The table lists the Debye temperature and Young's modulus of 9 crystals of space group Cmmm. All values were calculated with PBE in GPAW 26.7.0.

```
crystal  elastic Debye temperature (K)  Young's modulus (GPa)
TiSiO4                           922.7                    357
TiGeO4                           743.1                    299
HfSiO4                           649.8                    337
Zr3GeO8                          619.5                    256
TiSnO4                           618.2                    251
TaVAl6                           573.4                    238
MgMnF4                           458.9                     93
Al3Cu                            427.9                    105
NbW                              314.4                    213
```

As a rule of thumb, a higher Debye temperature comes with a higher Young's modulus in this table. Some crystals do not follow it. The trend does not hold for MgMnF4 and NbW. Debye temperature: 458.9 K for MgMnF4, 314.4 K for NbW. Young's modulus: 93 GPa for MgMnF4, 213 GPa for NbW. So MgMnF4 has the higher Debye temperature, but its Young's modulus is lower. Series with one element going down a group: TiSiO4 922.7 K, TiGeO4 743.1 K, TiSnO4 618.2 K. Each step gives a lower value of Debye temperature. The highest Debye temperature belongs to TiSiO4 (922.7 K). The lowest Debye temperature belongs to NbW (314.4 K). 5 crystals in the table contain oxygen. Their mean Debye temperature is 710.7 K, against 443.6 K for the rest.